Calculated band gap and electron affinity of films that contain arsenic

For 10 films that contain arsenic, the band gap and electron affinity were calculated with VASP 6.6.1 at the HSE06 level and are given in the table. Structural relaxation had been carried out beforehand with PBE.

```
crystal            crystal structure                    film  band gap (eV)  electron affinity (eV)
In3AsP2(100)                   I-4m2                   6.4 Å            1.2                     4.3
AlBAs2(11-20)                      –  9 Å, As at the surface            1.1                     4.3
GaAlAs2(11-20)                   R3m                   8.1 Å            1.8                     3.8
RuOsAs4(110)                    P2/m                   5.3 Å            0.6                     4.3
AlGa2SbAs2(11-20)               P3m1                   8.4 Å            1.6                     3.8
PbAs2O6(11-20)                 P-31m                   7.5 Å            4.4                     4.0
BaCd2As2(10-11)                P-3m1                  10.6 Å            1.3                     2.8
Al5AsP4(100)                     I-4                   8.8 Å            1.2                     4.5
Ga2In2AsP3(11-20)                R3m                   6.1 Å            1.2                     4.5
Al2Ga2InAs5(010)                  Cm                   6.2 Å            1.0                     4.6
```

PbAs2O6(11-20) has the largest band gap (4.4 eV) and RuOsAs4(110) the smallest (0.6 eV). There is a tendency for the electron affinity to be smaller in crystals whose band gap is larger. One exception is PbAs2O6(11-20). Its band gap is larger than that of BaCd2As2(10-11) (4.4 eV against 1.3 eV), but its electron affinity, 4.0 eV, is larger than that of BaCd2As2(10-11), 2.8 eV.